Sheets that contain fluorine: band gap, layer spacing and electron affinity

We calculated band gap, layer spacing and electron affinity for 6 sheets that contain fluorine with r2SCAN+D3(BJ). VASP 6.6.1 was used for all runs. The results are listed below.

```json
[
  {"crystal": "SnF4", "form": "3 layers", "band gap (eV)": 4.304, "layer spacing (Å)": 3.88, "electron affinity (eV)": 7.02},
  {"crystal": "PbF4", "form": "3 layers", "band gap (eV)": 2.772, "layer spacing (Å)": 3.93, "electron affinity (eV)": 8.43},
  {"crystal": "VF4", "form": "2 layers", "band gap (eV)": 1.175, "layer spacing (Å)": 4.68, "electron affinity (eV)": 7.13},
  {"crystal": "SnH4N2F2", "form": "2 layers", "band gap (eV)": 4.087, "layer spacing (Å)": 4.84, "electron affinity (eV)": 2.12},
  {"crystal": "BaSnF4", "form": "2 layers", "band gap (eV)": 3.813, "layer spacing (Å)": 10.90, "electron affinity (eV)": 2.10},
  {"crystal": "SrBiS2F", "form": "2 layers", "band gap (eV)": 0.919, "layer spacing (Å)": 13.94, "electron affinity (eV)": 4.36}
]
```

For PbF4 the electron affinity is 8.43 eV, the largest value here. For BaSnF4 it is 2.10 eV, the smallest value. The layer spacing and the electron affinity tend to move in opposite directions in this table. PbF4 and SnF4 go against this tendency. PbF4 has the larger layer spacing of the two (3.93 Å against 3.88 Å). Yet its electron affinity is larger: 8.43 eV against 7.02 eV.